## Crystals of four elements: effective electron mass, minimum direct gap and effective hole mass

The calculations cover 15 crystals of four elements. They were run with LDA in GPAW 26.7.0. The table collects the resulting effective electron mass, minimum direct gap and effective hole mass. Before these calculations, all structures had been relaxed with PBEsol.

| crystal | structure | electron mass (mₑ) | minimum direct gap (eV) | hole mass (mₑ) |
|---|---|---|---|---|
| SrZrAl2O6 | I-42m | 1.3 | 2.801 | 0.98 |
| Ca2TiGeN4 | I-4 | 1.0 | 2.889 | 2.02 |
| Si2GeSnO8 | C2/m | 0.3 | 2.515 | 1.31 |
| CsCdP3O6 | R3 | 0.9 | 3.200 | 1.08 |
| SiGe4SnN8 | R3m | 0.2 | 1.971 | 0.82 |
| LiAlCd2Te4 | I-42m | 0.1 | 1.427 | 0.29 |
| Ga5InAs3P3 | Cm | 0.1 | 0.578 | 0.14 |
| HfSnPb2O6 | I4mm | 0.3 | 2.614 | 0.65 |
| Mg2ZnCdO4 | P4mm | 0.3 | 2.120 | 0.64 |
| Sr2TaAlO6 | P4/mmm | 0.4 | 1.581 | 1.25 |
| SiGePb2O8 | P3 | 0.6 | 1.330 | 4.23 |
| MgZnCdTe3 | P6_3mc | 0.1 | 0.859 | 0.24 |
| KLiNb2Se4 | P-3m1 | 0.8 | 1.300 | 0.60 |
| AlCd2AgTe4 | I-42m | 0.1 | 0.726 | 0.20 |
| NaAlCd2Te4 | I-42m | 0.1 | 1.027 | 0.27 |

- CsCdP3O6 has the largest minimum direct gap here, 3.200 eV. Ga5InAs3P3 has the smallest, 0.578 eV.
- Crystals with a larger effective electron mass mostly have a larger minimum direct gap as well. This is a tendency, not a strict rule.
- One exception is KLiNb2Se4 against Si2GeSnO8. KLiNb2Se4 has the larger effective electron mass (0.8 mₑ against 0.3 mₑ). Yet its minimum direct gap is smaller: 1.300 eV against 2.515 eV.
- We see the same break with SiGePb2O8 and SiGe4SnN8. For SiGePb2O8, the effective electron mass is 0.6 mₑ. For SiGe4SnN8, it is 0.2 mₑ. So SiGePb2O8 has the larger effective electron mass of the two. Still, its minimum direct gap is smaller: 1.330 eV for SiGePb2O8 and 1.971 eV for SiGe4SnN8.
- Split the table into two groups. The 4 crystals that contain tellurium average 1.010 eV in minimum direct gap. The rest average 2.082 eV.

The calculations treat all these crystals alike. They do not reveal whether each can be made. Some exist only on paper.